The density and transverse speed of sound given here for 8 crystals of space group R3m are calculated values, obtained with SevenNet-l3i5 in SevenNet. Unlike the other columns, the mean atomic mass is derived directly from the formula rather than calculated.

| crystal | density (g/cm³) | transverse speed of sound (km/s) | mean atomic mass (u) |
|---|---|---|---|
| GaCdBiTe | 6.155 | 1.4 | 129.7 |
| Ga5BiSb4 | 5.716 | 1.7 | 104.5 |
| GaIn3Sb2P2 | 5.009 | 1.9 | 90.0 |
| Zn3Cd2Se2S3 | 4.679 | 2.0 | 67.5 |
| TiTaSiC | 8.359 | 2.9 | 67.2 |
| Y3GaInN5 | 6.449 | 3.2 | 52.1 |
| AlInCdO4 | 5.932 | 2.6 | 45.5 |
| Si11Ge3 | 2.961 | 3.8 | 37.6 |

As a rule, crystals whose transverse speed of sound is higher have a lower mean atomic mass. The tendency is not followed by TiTaSiC and AlInCdO4. Although the transverse speed of sound of TiTaSiC is higher (2.9 km/s against 2.6 km/s), its mean atomic mass is higher than that of AlInCdO4 (67.2 u against 45.5 u). A mean transverse speed of sound of 2.0 km/s is found for the 4 crystals that contain gallium. The others average 2.8 km/s.